For 19 crystals that contain niobium, we calculated the densities with LAK, using VASP. The results are collected in the following table. Keep in mind that the mean atomic mass comes from the chemical formula, not from the calculations.

```
crystal,structure,mean atomic mass (u),density (g/cm³)
NbAlO4,P-4m2,30.6,5.0
Nb2WMoO10,P-4m2,44.7,5.1
SrNbO3,cubic perovskite,45.7,5.5
HfTi3NbN5,I4mm,48.5,7.7
NbC,rock salt,52.5,7.6
Nb5C2N3,P-6m2,53.1,7.7
Nb4CN3,Cmmm,53.2,7.9
Nb3Ru2C2N3,Amm2,54.7,8.2
BaNbO3,cubic perovskite,55.6,6.4
TaNbO4,P2_1/c,56.3,7.7
Sr2NbBiO6,P4/mmm,57.3,6.1
TaNb2VC2N2,Pm,58.7,8.9
TaNb2VN4,Pmm2,59.2,9.3
ZrNb3Si4,Pm,60.3,6.1
HfNb3Si3Ge,Pm,76.8,7.8
NbPt4MoSi6,Pm,94.8,10.3
TaNbAs2,Imm2,105.9,9.7
Nb2W3,I4/mmm,147.5,14.2
NbAu2,P6/mmm,162.3,14.9
```

On the whole, a higher mean atomic mass tends to come with a higher density. This does not hold for ZrNb3Si4 and Nb4CN3. The mean atomic mass of ZrNb3Si4 is higher (60.3 u against 53.2 u), but its density of 6.1 g/cm³ is lower than the 7.9 g/cm³ of Nb4CN3. For ZrNb3Si4 the atoms are heavier than for Nb4CN3, yet the density is lower. The volume per atom explains this: 16.360 Å³ for ZrNb3Si4 against 11.218 Å³ for Nb4CN3. Density is mass over volume per atom, so the larger volume wins. Averaged over the 6 crystals that contain oxygen, the density is 6.0 g/cm³. For the remaining crystals the mean is 9.3 g/cm³. Looking at the density column, the values range from 5.0 g/cm³ for NbAlO4 up to 14.9 g/cm³ for NbAu2.